The density, band gap and mean nearest-neighbour distance of 8 crystals of space group Cm were obtained from r2SCAN calculations run in the unnamed plane-wave code, and the results are tabulated here.

```
crystal,density (g/cm³),band gap (eV),mean nearest-neighbour distance (Å)
Ga6Sb5As,5.49,0.0,2.5881
FeCoNi4Pt3,13.80,0.0,2.5431
GaIn3Sb4,5.57,0.0,2.7519
Ni5Pd2IrSi8,7.38,0.0,2.3168
Al5Ni2Cu3,5.57,0.0,2.4284
Ga4SbAs3,5.36,0.5,2.4781
B2PN,3.17,1.4,1.6995
Mg5CdSe6,3.67,2.8,2.5787
```

No crystal in the table had a density above that of FeCoNi4Pt3, which was 13.80 g/cm³, or below that of B2PN, which was 3.17 g/cm³. In most cases, a larger band gap went with a lower density.

Mg5CdSe6 and B2PN went against this. With a band gap of 2.8 eV, Mg5CdSe6 exceeded B2PN, at 1.4 eV, yet the density of Mg5CdSe6 was 3.67 g/cm³ and thus higher than the 3.17 g/cm³ of B2PN. The 3 crystals that contain nickel had a mean density of 8.92 g/cm³, the others one of 4.65 g/cm³.